Results for crystals of two elements: density of states near the Fermi level, maximum atomic spin moment and degree of spin polarisation near the Fermi level

Using the unnamed code at the r2SCAN level, I obtained the density of states near the Fermi level, maximum atomic spin moment and degree of spin polarisation near the Fermi level of 7 crystals of two elements, as listed below. The mean atomic mass is not a result of my calculations. It follows directly from the formula.

| crystal | structure | DOS within 0.2 eV of the Fermi level (states/eV per atom) | max. spin moment of an atom (μB) | mean atomic mass (u) | degree of spin polarisation (%) |
|---|---|---|---|---|---|
| MnBe3 | Cu3Au type | 0.32 | 1.674 | 20 | 16.14 |
| MoO2 | P4_2/mnm | 0.20 | 1.364 | 43 | 100.00 |
| ZrV | Cmmm | 1.34 | 1.719 | 71 | 17.72 |
| MnGe2 | I4/mcm | 0.43 | 2.513 | 67 | 16.24 |
| ScCo2 | cubic Laves | 0.97 | 1.526 | 54 | 59.05 |
| CoRu | P3m1 | 0.97 | 1.914 | 80 | 12.23 |
| TiZn2 | cubic Laves | 0.42 | 1.047 | 60 | 20.21 |

Crystals with a higher mean atomic mass mostly have a higher density of states near the Fermi level as well. I note an exception in MnGe2 and ScCo2: MnGe2 has the higher mean atomic mass (67 u, against 54 u for ScCo2), while its density of states near the Fermi level of 0.43 states/eV per atom is lower than the 0.97 states/eV per atom of ScCo2. Among these crystals, the density of states near the Fermi level of ZrV is highest, at 1.34 states/eV per atom, while that of MoO2 is lowest, at 0.20 states/eV per atom.